### The work function and density of states near the Fermi level of films that contain tantalum from calculation

For 17 films that contain tantalum, the work function and density of states near the Fermi level were computed with CP2K using PBEsol. The values are collected in the table below. Before these calculations, all structures were relaxed with r2SCAN.

```
crystal	crystal structure	film	work function (eV)	DOS within 0.2 eV of the Fermi level (states/eV per atom)
TaGe2(0001)	P6_222	11.2 Å	4.402	0.67
TaMoO4(100)	Cmmm	13.9 Å	4.481	0.47
TaSi2(11-20)	P6_222	4.0 Å	4.852	0.59
Ta2NbP3(10-10)	P-62m	9.9 Å	4.461	0.42
ScTaN2(11-20)	P6_3/mmc	7.6 Å	3.500	0.39
TaW(110)	Cmme	7.9 Å	4.203	0.94
Ta2NbCN2(010)	Amm2	9.2 Å	4.676	0.50
Ta2WMoSi8(010)	Cmm2	8.0 Å	4.428	0.48
HfTa2NbC4(010)	C2/m	7.9 Å	3.964	0.36
Zr2TaC3(10-10)	P-3m1	5.6 Å	3.720	0.37
TaNiB2(001)	Pnma	8.1 Å	5.076	0.55
TaC(110)	zinc blende	17.0 Å	4.167	0.37
TaNbC2(010)	C2/m	6.3 Å	4.282	0.41
Ta4InTe4Se4(001)	F-43m	16.5 Å	4.766	0.37
TaSi2C3(11-20)	P3m1	8.5 Å	4.427	0.35
Ti2TaBi(110)	P4/mmm	4.9 Å	4.438	1.66
Ta2C(10-10)	CdI2 type	5.4 Å	3.769	0.96
```

The density of states near the Fermi level gives little indication of the work function here. Within this set, Ti2TaBi(110) shows the highest density of states near the Fermi level and TaSi2C3(11-20) the lowest.